**Calculated band gap and volume per atom of crystals that contain gallium**

This table holds calculated band gap and volume per atom for 8 crystals that contain gallium. The method was PBEsol, run in the unnamed plane-wave code.

```
crystal,structure,band gap (eV),volume per atom (Å³)
ZrHfGa2P4F2,Imm2,0.00,18.79
Ga2PN,P-4m2,0.00,15.38
Y2AlGaNi8,Cmmm,0.00,13.61
Ga4P3N,Pm-3m,0.00,14.94
Ga3AlAs4,Pm-3m,0.00,18.51
GaCd2AgSe2S2,Fmm2,0.63,24.41
AlGaAsP,Pc,1.13,21.47
AlGa4N5,I-4m2,2.08,11.19
```

GaCd2AgSe2S2 has the largest volume per atom in the table, at 24.41 Å³. AlGa4N5 has the smallest, at 11.19 Å³. The band gap and the volume per atom are not clearly related here. Averaged over the 3 crystals that contain nitrogen, the volume per atom is 13.84 Å³. Averaged over the others, it is 19.36 Å³.